Calculated volume per atom and band gap for crystals of space group I-4

Below are volume per atom and band gap for 10 crystals of space group I-4. All values come from PBEsol calculations run in the unnamed plane-wave code.

| crystal | volume per atom (Å³) | band gap (eV) |
|---|---|---|
| VGaSe4 | 25.10 | 0.0 |
| NaH2N | 12.27 | 2.0 |
| Al2GaInN4 | 11.79 | 2.0 |
| ZrHfGeSnO8 | 10.86 | 3.4 |
| CdCuAgSnSe4 | 25.53 | 0.0 |
| ZnAg2SnS4 | 22.27 | 0.4 |
| ZrHfSi2O8 | 9.72 | 4.3 |
| ZrHf2SiO8 | 10.52 | 4.2 |
| Cu2HgSnS4 | 20.82 | 0.0 |
| Hf2NbAlO8 | 10.43 | 3.0 |

A larger volume per atom tends to come with a smaller band gap. The trend does not always hold. ZrHfGeSnO8 has a larger volume per atom than Hf2NbAlO8 (10.86 Å³ against 10.43 Å³), yet its band gap is larger: 3.4 eV compared with 3.0 eV. Averaged over the 4 crystals that contain hafnium, the band gap is 3.7 eV. For the remaining crystals it is 0.7 eV.

Band gaps calculated with PBEsol are usually smaller than measured ones.